This page collects calculated band gap, mean nearest-neighbour distance, formation energy and density for 14 crystals that contain sulfur. The calculations used PBEsol as implemented in VASP.

| crystal | structure | band gap (eV) | mean nearest-neighbour distance (Å) | formation energy (eV/atom) | density (g/cm³) |
|---|---|---|---|---|---|
| Ta3SnS6 | P6_3/mcm | 0.0 | 2.496 | -1.1005 | 6.9 |
| Pb2TeS | Ima2 | 0.0 | 2.969 | -0.2830 | 8.2 |
| Hg5TeSe2S2 | Imm2 | 0.0 | 2.629 | -0.1642 | 7.8 |
| Li2IrS3 | C2/m | 0.0 | 2.261 | -0.3438 | 4.0 |
| Li4SO3 | P3m1 | 0.0 | 1.899 | -1.2767 | 2.3 |
| Li2VS2 | Fmm2 | 0.0 | 2.341 | -0.9092 | 2.6 |
| Cd8Te7S | Pmmm | 0.0 | 2.900 | -0.2698 | 7.2 |
| Hf3Bi2S3 | P-62m | 0.0 | 2.614 | -0.8518 | 9.4 |
| MgCd2Se2S | P3m1 | 0.2 | 2.724 | -0.7586 | 5.8 |
| Pb5Te2SeS2 | R3m | 0.7 | 2.846 | -0.2973 | 7.6 |
| Mg2GaAgS4 | I-42m | 2.1 | 2.350 | -0.9720 | 3.4 |
| Mg2Zn3SeS4 | I-4m2 | 2.3 | 2.377 | -0.9957 | 3.6 |
| Y4SO5 | P2_12_12 | 3.0 | 2.244 | -3.3199 | 5.1 |
| MgSO4 | Pnma | 5.7 | 1.562 | -2.0757 | 2.9 |

Pb2TeS has the largest mean nearest-neighbour distance, at 2.969 Å. MgSO4 has the smallest, at 1.562 Å. Sorting by mean nearest-neighbour distance roughly sorts by density too: a larger mean nearest-neighbour distance mostly goes with a higher density. The tendency does not hold for Cd8Te7S and Hf3Bi2S3. With a mean nearest-neighbour distance of 2.900 Å against 2.614 Å, Cd8Te7S still has a density of 7.2 g/cm³, which is lower than the 9.4 g/cm³ of Hf3Bi2S3. A calculated structure is not proof that a crystal can be made. Several of the crystals here are known only from calculations.